Table of minimum direct gaps for crystals of space group Amm2

Calculations with TPSS in VASP give the minimum direct gaps of the 10 crystals of space group Amm2 listed below. The geometries are those obtained by relaxing each crystal with PBEsol. No calculation enters the mean atomic mass, which is fixed by the formula of each crystal.

| crystal | mean atomic mass (u) | minimum direct gap (eV) |
|---|---|---|
| Zn3CdSe4 | 78 | 1.3 |
| HfTiPb2O6 | 74 | 2.3 |
| TiSnPb2O6 | 68 | 2.3 |
| MgPbO2 | 66 | 1.3 |
| Ag5PS4Cl2 | 64 | 1.8 |
| ZrHf2TiO8 | 52 | 2.9 |
| Ba2ZrTiO6 | 51 | 3.2 |
| Ba2SrTi3O9 | 43 | 2.4 |
| Sr2ZrTiO6 | 41 | 3.2 |
| Ca2ZrTiO6 | 32 | 3.5 |

The mean atomic mass and the minimum direct gap tend to move in opposite directions: a higher mean atomic mass usually comes with a smaller minimum direct gap. HfTiPb2O6 and MgPbO2 go against the tendency. With 74 u against 66 u, the mean atomic mass of HfTiPb2O6 is higher, while its minimum direct gap, 2.3 eV, is larger than that of MgPbO2, 1.3 eV. Averaged over the 7 crystals that contain titanium, the minimum direct gap is 2.8 eV. For the remaining crystals it is 1.5 eV.

Whether every crystal here can actually be made is not answered by these calculations. Some are known only on paper.